Results for crystals that contain rubidium: minimum direct gaps

The table lists minimum direct gaps for 8 crystals that contain rubidium, calculated with LDA in ABINIT. These calculations use structures relaxed earlier with r2SCAN. The atomic mass column needs no calculation. Each value derives from the formula.

| crystal | structure | mean atomic mass (u) | minimum direct gap (eV) |
|---|---|---|---|
| Rb2PtC2 | P-3m1 | 78 | 1.03 |
| RbHf2GaO6 | P4/mmm | 61 | 1.77 |
| RbSn2Sb3O12 | R-3 | 49 | 1.82 |
| Rb2AgI3 | P-3m1 | 110 | 2.14 |
| RbSn2P3O12 | R-3 | 34 | 3.67 |
| RbClO3 | R3m | 34 | 5.09 |
| Rb2KScF6 | Fm-3m | 37 | 6.27 |
| Rb2KAlF6 | Fm-3m | 35 | 6.42 |

Sorting by minimum direct gap roughly reverses the order by mean atomic mass: the larger the minimum direct gap, the lower the mean atomic mass, on the whole. Exceptions exist, among them Rb2AgI3 and RbHf2GaO6. The minimum direct gap of Rb2AgI3 is larger (2.14 eV versus 1.77 eV), while its mean atomic mass is higher (110 u versus 61 u).

Another case: Rb2KScF6 shows a larger minimum direct gap than RbSn2P3O12 does (6.27 eV and 3.67 eV), and still its mean atomic mass, at 37 u, is higher than the 34 u of RbSn2P3O12. Of all entries, Rb2KAlF6 has the largest minimum direct gap, 6.42 eV, and Rb2PtC2 the smallest, 1.03 eV.